**Table of lattice parameter a and minimum optical phonon frequency: crystals of the NiAs type**

This table holds lattice parameter a and minimum optical phonon frequency of 17 crystals of the NiAs type. Each value is an HSE06 result from the unnamed code.

```
crystal	a (Å)	min. optical phonon at Γ (cm⁻¹)
TiS	3.21	259.8
NbN	2.95	185.1
VS	3.14	180.2
TiSi	2.86	174.3
TiGe	3.59	162.6
NbS	3.27	152.6
CoSn	3.77	147.6
RhSn	3.89	147.0
CoS	3.27	141.1
NbSe	3.40	134.8
NiSn	3.93	134.3
TiSn	3.91	124.1
NbTe	3.63	118.2
TaS	3.23	106.2
NiS	3.39	91.5
PtSn	4.13	79.0
AuPb	4.57	57.0
```

Crystals with a higher minimum optical phonon frequency mostly have a smaller lattice parameter a. The tendency does not always hold. For CoSn, the minimum optical phonon frequency is higher than for TaS (147.6 cm⁻¹ against 106.2 cm⁻¹), and still its lattice parameter a is larger (3.77 Å against 3.23 Å).

Averaged over the 5 crystals that contain tin, the lattice parameter a comes to 3.93 Å. Over the others it comes to 3.38 Å. NbS 3.27 Å, NbSe 3.40 Å, NbTe 3.63 Å. Down the group, the lattice parameter a rises at each step.